## Computed mean nearest-neighbour distance and maximum atomic spin moment in films that contain zirconium

The table below lists the mean nearest-neighbour distance and maximum atomic spin moment of 6 films that contain zirconium, which I calculated with PBEsol in the unnamed plane-wave code.

```
crystal,crystal structure,film,mean nearest-neighbour distance (Å),max. spin moment of an atom (μB)
Zr13Ti2O10(10-11),–,"12 Å, Ti at the surface",2.16,0.2
Zr2Ti2VN5(010),Imm2,4.4 Å,2.09,0.3
Zr3VW2C6(11-20),–,"9 Å, V at the surface",2.11,0.4
Zr4CrN5(010),Immm,4.5 Å,2.16,2.0
ZrTi3CrN5(110),I4mm,8.6 Å,2.02,2.4
Zr3MnCo2B3C3(100),–,"10 Å, Mn at the surface",1.81,2.7
```

There was a general tendency for a larger maximum atomic spin moment to go with a smaller mean nearest-neighbour distance. This did not hold for Zr4CrN5(010) compared with Zr2Ti2VN5(010). With a larger maximum atomic spin moment of 2.0 μB against 0.3 μB, Zr4CrN5(010) still had a larger mean nearest-neighbour distance, 2.16 Å against 2.09 Å.